### Crystals of space group P4mm that contain oxygen: densities

Using PBE as implemented in the unnamed plane-wave code, the densities were calculated for 10 crystals of space group P4mm that contain oxygen. The results are shown below. Unlike the other columns, the mean atomic mass comes straight from the formula and not from the calculations.

```
crystal	density (g/cm³)	mean atomic mass (u)
Ta2Si2O	9.98	87
Ta2SiO3	9.81	73
Bi2Te2O3	7.00	103
Sn2PbO3	6.80	82
BaZrO3	6.08	55
La2O3	5.55	65
GeSnO2	5.49	56
KNbO3	4.44	36
Zn2BeO3	4.06	31
NaAl2O3	2.22	21
```

The density ranges from 2.22 g/cm³ for NaAl2O3 up to 9.98 g/cm³ for Ta2Si2O. If we order the crystals by density, the mean atomic mass mostly increases along the list as well. A case that runs against it is Ta2Si2O, whose density of 9.98 g/cm³ exceeds the 7.00 g/cm³ of Bi2Te2O3, while its mean atomic mass of 87 u is lower than the value for Bi2Te2O3, 103 u. Why is Bi2Te2O3 less dense than Ta2Si2O when its atoms are heavier? Its atoms take up more room, 24.4 Å³ against 14.4 Å³ per atom, and that accounts for the difference.

Volumes calculated with PBE are generally slightly larger than measured, and the densities are correspondingly slightly low.